Mean nearest-neighbour distance, density and density of states near the Fermi level of crystals of space group Cm

The mean nearest-neighbour distance, density and density of states near the Fermi level of 14 crystals of space group Cm in this table come from PBE calculations in SIESTA.

```
crystal	mean nearest-neighbour distance (Å)	density (g/cm³)	DOS within 0.2 eV of the Fermi level (states/eV per atom)
TaWCN	2.1926	15.04	0.096
TiTa5N3	2.1412	13.79	0.315
TaNbN	2.1607	11.75	0.383
Ta3Ge3SnC	2.3295	11.12	0.412
TaNbCN	2.2337	11.07	0.526
TaVCN	2.1324	10.48	0.671
IrTeS	2.4806	9.17	0.316
W2MoSi5Ge	2.6249	8.88	0.111
WMoSi3Ge	2.6251	8.51	0.113
BaSr3Pb4	3.3538	6.59	0.413
BaSrBi2Sb2	3.2696	6.54	0.507
Al3NiCu3	2.5092	6.11	0.243
Al3GaSb3N	2.3249	4.52	0.154
Si3Sn2	2.5135	4.05	0.056
```

A lower density is mostly found in crystals whose mean nearest-neighbour distance is larger. Compare W2MoSi5Ge and Al3GaSb3N: the mean nearest-neighbour distance is larger for W2MoSi5Ge (2.6249 Å, against 2.3249 Å), but the density is higher (8.88 g/cm³, against 4.52 g/cm³). BaSr3Pb4 is also an exception. Its mean nearest-neighbour distance is larger than that of Si3Sn2 (3.3538 Å against 2.5135 Å), yet its density is higher (6.59 g/cm³ against 4.05 g/cm³).